Crystals of space group P3m1 that contain nitrogen: calculated transverse speed of sound, Poisson's ratio and elastic constant C11

For 10 crystals of space group P3m1 that contain nitrogen, the transverse speed of sound, Poisson's ratio and elastic constant C11 were calculated with PET-MAD-S 1.6 in UPET and are given in the table. The mean atomic mass follows from the chemical formula alone.

| crystal | transverse speed of sound (km/s) | mean atomic mass (u) | Poisson's ratio | C11 (GPa) |
|---|---|---|---|---|
| Al3In3Sb4N2 | 2.049 | 78.37 | 0.335 | 85.09 |
| Ga3AsPN | 3.115 | 54.85 | 0.274 | 154.68 |
| VW2CN2 | 3.748 | 76.44 | 0.251 | 528.57 |
| Al3GaIn2N6 | 4.138 | 38.70 | 0.285 | 306.71 |
| Al2GaP2N | 4.195 | 33.27 | 0.258 | 168.99 |
| NbMoCN | 4.229 | 53.72 | 0.261 | 482.65 |
| Al3P2N | 4.609 | 26.15 | 0.264 | 157.32 |
| ZnSiN2 | 4.636 | 30.37 | 0.263 | 335.69 |
| Sc2AlGa3N6 | 4.888 | 34.18 | 0.257 | 473.77 |
| GaAlN2 | 4.984 | 31.18 | 0.248 | 368.72 |

Most crystals with a higher transverse speed of sound show a lower mean atomic mass. Sc2AlGa3N6 and Al3P2N are one exception to this tendency: Sc2AlGa3N6 has the higher transverse speed of sound (4.888 km/s against 4.609 km/s), yet its mean atomic mass is higher (34.18 u against 26.15 u). Of all entries, GaAlN2 has the highest transverse speed of sound (4.984 km/s) and Al3In3Sb4N2 the lowest transverse speed of sound (2.049 km/s).